Calculated with PBEsol in the unnamed plane-wave code: outward shift of the neighbours, maximum shift of a host atom and density of states near the Fermi level of 13 point defects in crystals that contain nickel.

| crystal | crystal structure | defect | mean outward shift of neighbours (Å) | max. shift of a host atom (Å) | DOS within 0.4 eV of the Fermi level (states/eV per atom) |
|---|---|---|---|---|---|
| TiNiBi2Se6 | R3 | Ti-on-Bi antisite (site 2 of 2), cell of 30 atoms | -0.25 | 0.4 | 0.45 |
| Mg2Co3Ni3C2 | P-4m2 | Co-on-Mg antisite (next to 4 Co and 8 Ni), cell of 40 atoms | -0.10 | 0.2 | 0.82 |
| Co2NiSi6 | I4/mmm | Ni vacancy, cell of 35 atoms | -0.07 | 0.1 | 0.27 |
| CoNiPt2Si4 | Pm | Co-on-Pt antisite (next to 2 Co, 2 Pt and 6 Si), cell of 32 atoms | -0.07 | 0.2 | 0.28 |
| La2InNi2 | P4/mbm | Ni-on-In antisite, cell of 30 atoms | -0.07 | 0.2 | 0.71 |
| NiPdSiGe | Pm | Ni vacancy (site 2 of 2), cell of 31 atoms | -0.05 | 0.2 | 0.29 |
| Al3Ni | Cmmm | Al vacancy (next to 10 Al and 2 Ni), cell of 31 atoms | -0.05 | 0.2 | 0.44 |
| VNi2 | Immm | Ni vacancy, cell of 26 atoms | -0.02 | 0.1 | 0.89 |
| CoNi3Si8 | Cmmm | Si vacancy (next to 2 Co, 2 Ni and 6 Si), cell of 23 atoms | -0.01 | 0.1 | 0.27 |
| CoNiSiGe | Pmn2_1 | Si-on-Ni antisite, cell of 32 atoms | 0.03 | 0.3 | 0.36 |
| Fe2Ni3Pt3 | Pmm2 | Pt-on-Fe antisite (site 2 of 2), cell of 32 atoms | 0.04 | 0.1 | 0.95 |
| CoNiSi2 | Pmn2_1 | Si-on-Co antisite, −1.5% biaxial strain in the (100) plane, cell of 32 atoms | 0.05 | 0.3 | 0.31 |
| HfNi2Si2 | I4/mmm | Hf-on-Ni antisite, cell of 25 atoms | 0.23 | 0.2 | 0.45 |

Sorting by density of states near the Fermi level does not bring out any clear order in outward shift of the neighbours. Split the table into the 7 crystals that contain silicon and the rest. The mean density of states near the Fermi level is 0.32 states/eV per atom in the first group and 0.71 states/eV per atom in the second.